## Table of minimum direct gap, mean nearest-neighbour distance and density for crystals of two elements

We calculated the minimum direct gap, mean nearest-neighbour distance and density of 10 crystals of two elements with PBE+D3(BJ), using CP2K 2026.2, and the results are given below. The mean atomic mass came from the formula, not from the calculations.

| crystal | minimum direct gap (eV) | mean atomic mass (u) | mean nearest-neighbour distance (Å) | density (g/cm³) |
|---|---|---|---|---|
| SiO2 (C2) | 5.7 | 20.03 | 1.623 | 1.954 |
| K3Sb (Fm-3m) | 0.9 | 59.76 | 3.620 | 2.718 |
| SiC (P3m1) | 2.5 | 20.05 | 1.796 | 3.125 |
| CsCl (CsCl type) | 5.2 | 84.18 | 3.577 | 3.966 |
| GaP (zinc blende) | 1.8 | 50.35 | 2.363 | 4.117 |
| GeO2 (P3_121) | 3.4 | 34.88 | 1.761 | 4.223 |
| GaTe (P-6m2) | 0.5 | 98.66 | 2.564 | 5.398 |
| CdSe (zinc blende) | 0.5 | 95.69 | 2.661 | 5.481 |
| B2Te5 (I4/m) | 1.1 | 94.23 | 2.408 | 6.009 |
| HgI2 (P4_2/nmc) | 1.0 | 151.46 | 2.855 | 6.153 |

As a tendency, crystals with a larger minimum direct gap showed a lower mean atomic mass. One exception was CsCl: its minimum direct gap was larger than that of SiC (5.2 eV against 2.5 eV), yet its mean atomic mass was higher (84.18 u against 20.05 u). Another pair that did not follow the tendency was B2Te5 and K3Sb. B2Te5 had the larger minimum direct gap (1.1 eV versus 0.9 eV), but its mean atomic mass was higher, at 94.23 u against 59.76 u.